## Volume per atom and density of crystals of space group P3_121

The volume per atom and density given below for 11 crystals of space group P3_121 come from calculations with SevenNet-l3i5 in SevenNet 0.13.0.

<table>
<tr><th>crystal</th><th>volume per atom (Å³)</th><th>density (g/cm³)</th></tr>
<tr><td>HfO2</td><td>25.06</td><td>4.65</td></tr>
<tr><td>GaBiO4</td><td>17.12</td><td>5.54</td></tr>
<tr><td>GaSbO4</td><td>16.38</td><td>4.32</td></tr>
<tr><td>AlBiO4</td><td>16.36</td><td>5.07</td></tr>
<tr><td>AlSbO4</td><td>16.11</td><td>3.66</td></tr>
<tr><td>GaAsO4</td><td>14.62</td><td>3.95</td></tr>
<tr><td>AlAsO4</td><td>14.51</td><td>3.16</td></tr>
<tr><td>GeO2</td><td>14.41</td><td>4.02</td></tr>
<tr><td>AlPO4</td><td>13.79</td><td>2.45</td></tr>
<tr><td>GaPO4</td><td>13.58</td><td>3.36</td></tr>
<tr><td>SiO2</td><td>13.42</td><td>2.48</td></tr>
</table>

Across the table, the volume per atom ranges from 13.42 Å³ for SiO2 to 25.06 Å³ for HfO2. The volume per atom and the density broadly rise together: a larger volume per atom usually comes with a higher density. AlSbO4 and GeO2 go against this tendency: with a volume per atom of 16.11 Å³, AlSbO4 exceeds GeO2 (14.41 Å³) in this respect, yet its density, 3.66 g/cm³, is lower than that of GeO2, 4.02 g/cm³. The density follows from the mean atomic mass and the volume per atom: dividing the mass in u by the volume in Å³ and multiplying by 1.6605 gives g/cm³. Replacing one element by its heavier group neighbours raises the volume per atom at each step: AlPO4 13.79 Å³, AlAsO4 14.51 Å³, AlSbO4 16.11 Å³, AlBiO4 16.36 Å³. AlBiO4 and AlSbO4 have nearly the same volume per atom (16.36 Å³ and 16.11 Å³), yet their density differs clearly, 5.07 g/cm³ against 3.66 g/cm³.